For 7 crystals of space group Fmm2 that contain chlorine, I ran PBEsol calculations in VASP and collected the effective hole mass, mean nearest-neighbour distance and lattice parameter b in the table below.

| crystal | hole mass (mₑ) | mean nearest-neighbour distance (Å) | b (Å) |
|---|---|---|---|
| Cs2AgAuBr3Cl3 | 0.25 | 2.659 | 10.5771 |
| Cs2TeBr3Cl3 | 1.54 | 2.869 | 10.7209 |
| Cs2Ga2Br3Cl3 | 0.55 | 2.747 | 10.8589 |
| Cs2Au2Br3Cl3 | 0.13 | 2.656 | 10.9218 |
| Cs2In2Br3Cl3 | 0.50 | 2.884 | 11.3951 |
| Cs2Tl2Br3Cl3 | 0.49 | 2.936 | 11.5215 |
| Cs2Pb2Br5Cl | 0.22 | 3.038 | 11.9066 |

Cs2Pb2Br5Cl has the largest lattice parameter b in the table at 11.9066 Å, and Cs2AgAuBr3Cl3 the smallest lattice parameter b at 10.5771 Å. There is a tendency for the lattice parameter b to be larger where the mean nearest-neighbour distance is larger. An exception to this is Cs2TeBr3Cl3 compared with Cs2Au2Br3Cl3. Its mean nearest-neighbour distance is larger (2.869 Å against 2.656 Å), and still its lattice parameter b (10.7209 Å) is smaller than that of Cs2Au2Br3Cl3 (10.9218 Å).